For 14 crystals that contain manganese we collect here the net spin moments per atom, obtained from calculations with r2SCAN in VASP. These calculations start from structures previously relaxed with PBEsol. Unlike the other columns, the mean atomic mass is not calculated but read off from the formula.

| crystal | structure | mean atomic mass (u) | net moment per atom (μB) |
|---|---|---|---|
| TiMnO3 | R-3 | 30 | 0.000 |
| MnCrB2 | P2/c | 32 | 0.624 |
| Li2Nb3MnO8 | R3m | 34 | 0.143 |
| MnS2 | Fd-3m | 40 | 0.993 |
| TiMn2BiO6 | R3 | 46 | 0.100 |
| TaMnB4 | R3m | 47 | 0.340 |
| Ba2TiMnO6 | Fm-3m | 47 | 0.300 |
| Mn2AsN | P-6m2 | 50 | 0.996 |
| Sr2HfMnO6 | P4/mmm | 50 | 0.310 |
| Mn3Ge | Cu3Au type | 59 | 1.789 |
| Mn4FeRh7Si4 | P-43m | 69 | 1.191 |
| MnCdSeS | R3m | 70 | 1.250 |
| MnCo2Pd | P2_1/m | 70 | 1.769 |
| MnCoNi3Pt3 | P4mm | 109 | 1.138 |

Crystals with a higher mean atomic mass mostly show a larger net spin moment per atom too, even if a few do not follow this pattern. The tendency breaks down for MnCoNi3Pt3 and Mn3Ge: MnCoNi3Pt3 has the higher mean atomic mass of the two (109 u against 59 u), yet its net spin moment per atom (1.138 μB) is smaller than that of Mn3Ge (1.789 μB). Of the crystals in the table, Mn3Ge has the largest net spin moment per atom, at 1.789 μB, and TiMnO3 the smallest, at 0.000 μB.